**Effective hole mass and band gap of crystals of space group I-4m2**

Using FLEUR MaX-R8.1 with LDA, the effective hole mass and band gap were calculated for 6 crystals of space group I-4m2. The table below shows what came out. The crystal structures used here were relaxed beforehand with a different method, PBEsol.

<table>
<tr><th>crystal</th><th>hole mass (mₑ)</th><th>band gap (eV)</th></tr>
<tr><td>AlIn2AsP2</td><td>0.14</td><td>0.7</td></tr>
<tr><td>Al2InN3</td><td>0.52</td><td>1.8</td></tr>
<tr><td>LuTaO4</td><td>2.54</td><td>2.5</td></tr>
<tr><td>ScTaO4</td><td>1.76</td><td>2.7</td></tr>
<tr><td>Al2GaSbAs2</td><td>0.14</td><td>0.8</td></tr>
<tr><td>GaB2PN2</td><td>0.33</td><td>0.8</td></tr>
</table>

The band gap and the effective hole mass tend to go together here. In most cases, a crystal whose band gap is larger also has an effective hole mass that is larger, although there can be exceptions. One exception is given by ScTaO4 and LuTaO4, with values of band gap of 2.7 eV and 2.5 eV and values of effective hole mass of 1.76 mₑ and 2.54 mₑ. Here the crystal with the larger band gap, ScTaO4, has the smaller effective hole mass. Among these crystals, the band gap is largest for ScTaO4, where it reaches 2.7 eV. It is smallest for AlIn2AsP2, at 0.7 eV.